A table of crystals of space group P3m1 that contain carbon: formation energy, lattice parameter a and density

Using r2SCAN in VASP 6.6.1, we calculated the formation energy, lattice parameter a and density of 19 crystals of space group P3m1 that contain carbon, and the results are collected in the table below. The mean atomic mass needs no calculation of this kind, as it follows from the formula alone.

```
crystal	formation energy (eV/atom)	a (Å)	density (g/cm³)	mean atomic mass (u)
TiTa3C2	-0.72	3.098	12.453	102
NbW2C3	0.29	3.203	10.503	83
TaNbWC3	-0.40	3.137	12.510	82
TiTaC	-0.72	3.077	9.926	80
WMoSiC	-0.04	2.981	10.624	80
GePbCO	0.39	3.764	7.734	77
Ge5Sn2C	0.33	3.960	5.656	77
Zr2Hf2CN3	-1.70	3.184	10.227	74
ZrHf2TiC2N2	-1.37	3.153	9.771	69
TiTaNbC3	-0.85	3.137	9.101	60
Nb5MoP3C3	-0.58	3.173	7.106	57
Zr2HfSiC4	-0.34	3.460	6.119	55
CdGeCO	0.42	3.541	5.761	53
ZrNb2CN2	-1.23	3.183	7.707	53
HfTi4NbC6	-0.98	3.128	6.875	45
HfV2SiC4	-0.14	3.318	6.117	45
PbC5	1.37	2.713	7.596	45
Ti3Al2Mo3C4	-0.55	3.034	5.952	44
Si7C9	0.50	2.784	3.085	19
```

No crystal in the table has a lattice parameter a above that of Ge5Sn2C, which comes to 3.960 Å, and none falls below that of PbC5, at 2.713 Å. There is no obvious pattern linking the density to the lattice parameter a in this set. GePbCO (7.734 g/cm³) and PbC5 (7.596 g/cm³) are a near match in density. In lattice parameter a, however, they stand well apart, at 3.764 Å and 2.713 Å.